The band gap and effective hole mass shown here for 11 crystals of space group C2 come from PBE calculations run in ABINIT. The mean atomic mass is taken from the formula rather than from the calculations.

| crystal | band gap (eV) | mean atomic mass (u) | hole mass (mₑ) |
|---|---|---|---|
| Al2Ga3In3P8 | 1.346 | 53.46 | 0.215 |
| Mg2Te3C2O3 | 1.221 | 50.34 | 0.341 |
| Y2Sc2AlInN6 | 1.092 | 41.13 | 0.507 |
| TiWBi2O8 | 2.162 | 64.80 | 0.739 |
| Na2BiSbO4 | 1.195 | 55.09 | 1.010 |
| TiMoBi2O8 | 1.827 | 57.48 | 1.206 |
| Y2TaNbO8 | 3.683 | 48.30 | 1.813 |
| GeC2O6 | 4.115 | 21.41 | 2.081 |
| Na2AlInSi4O12 | 4.252 | 24.61 | 2.759 |
| ZrSi2O6 | 5.183 | 27.04 | 4.282 |
| Na2AlGaSi4O12 | 4.643 | 22.35 | 5.108 |

In most cases, the crystals with a larger effective hole mass also show a larger band gap. Y2Sc2AlInN6 doesn't follow this tendency: its effective hole mass is larger than that of Al2Ga3In3P8 (0.507 mₑ against 0.215 mₑ), yet its band gap is smaller (1.092 eV against 1.346 eV).

The 3 crystals that contain silicon have a mean effective hole mass of 4.050 mₑ, the others one of 0.989 mₑ. Na2AlGaSi4O12 comes out on top for effective hole mass with 5.108 mₑ, while Al2Ga3In3P8 sits at the bottom with 0.215 mₑ.